Maximum shift of a host atom, defect formation energy and outward shift of the neighbours for a set of point defects in crystals that contain germanium

Calculations with PET-OMat-S, carried out in UPET 0.3.1, provide the maximum shift of a host atom, defect formation energy and outward shift of the neighbours of the 17 point defects in crystals that contain germanium listed in the table below.

```
crystal,crystal structure,defect,max. shift of a host atom (Å),defect formation energy (eV),mean outward shift of neighbours (Å)
Si2Ge,Imm2,"Ge vacancy, cell of 29 atoms",0.496,3.58,-0.3
GeSn,P2_1/m,"Ge vacancy (next to 1 Ge and 3 Sn), cell of 23 atoms",0.467,1.62,-0.4
SiGe13,R3m,"Ge vacancy (site 2 of 13), cell of 41 atoms",0.397,2.37,-0.3
Si3Ge2C,P3m1,"C-on-Si antisite (next to 1 C), cell of 24 atoms",0.330,1.23,-0.3
GeBi2Te4,–,"Bi-on-Te antisite (6-fold site), sheet, cell of 28 atoms",0.330,1.16,0.0
Pt8Si5Ge3,Pm,"Pt vacancy (site 1 of 6), cell of 31 atoms",0.292,1.76,-0.1
GeSiC2,R3m,"Si-on-C antisite (site 2 of 2), cell of 28 atoms",0.277,1.30,0.3
Si4Ge3Sn,P3m1,"Si vacancy (next to 3 Ge and 1 Si), cell of 31 atoms",0.250,2.53,-0.1
SiGeO4,P2_1/c,"Ge vacancy, cell of 35 atoms",0.197,10.62,0.1
ZnGeCl6,–,"Ge-on-Zn antisite, sheet, cell of 32 atoms",0.181,1.07,0.2
Hf3Ge2,P4/mbm,"Hf vacancy (6-fold site), cell of 29 atoms",0.175,3.07,-0.1
Si7Ge2C,Cm,"Ge-on-Si antisite (site 5 of 7), cell of 30 atoms",0.112,0.16,0.1
PdPt3Si3Ge,Pm,"Ge vacancy, cell of 31 atoms",0.109,0.86,0.0
Li2AuGe,F-43m,"Au-on-Li antisite (next to 4 Ge and 4 Li), cell of 32 atoms",0.087,0.83,0.0
SiGe11,P3m1,"Si-on-Ge antisite (site 8 of 11), cell of 48 atoms",0.052,0.09,0.0
Co4Si3Ge,R3,"Si-on-Ge antisite, cell of 32 atoms",0.041,-0.95,0.0
Si3Ge4C,P3m1,"Ge-on-Si antisite (site 3 of 3), cell of 32 atoms",0.036,0.05,0.0
```

A tendency can be observed for the defect formation energy to be higher in crystals whose maximum shift of a host atom is larger, though not without exceptions. The tendency does not hold for the Bi-on-Te antisite in GeBi2Te4 and the Hf vacancy in Hf3Ge2. The maximum shift of a host atom is 0.330 Å for the Bi-on-Te antisite in GeBi2Te4 and 0.175 Å for the Hf vacancy in Hf3Ge2, but the defect formation energy of the Bi-on-Te antisite in GeBi2Te4, 1.16 eV, is lower than the 3.07 eV of the Hf vacancy in Hf3Ge2. The same irregularity appears for the Ge vacancy in GeSn relative to the Ge vacancy in SiGeO4. Here the Ge vacancy in GeSn has the larger maximum shift of a host atom of the two, with 0.467 Å against 0.197 Å, and yet its defect formation energy is lower, amounting to 1.62 eV as against 10.62 eV for the Ge vacancy in SiGeO4. The defect formation energy ranges from -0.95 eV for the Si-on-Ge antisite in Co4Si3Ge to 10.62 eV for the Ge vacancy in SiGeO4. Energies are reported for neutral defects, the atoms being exchanged with the pure elements.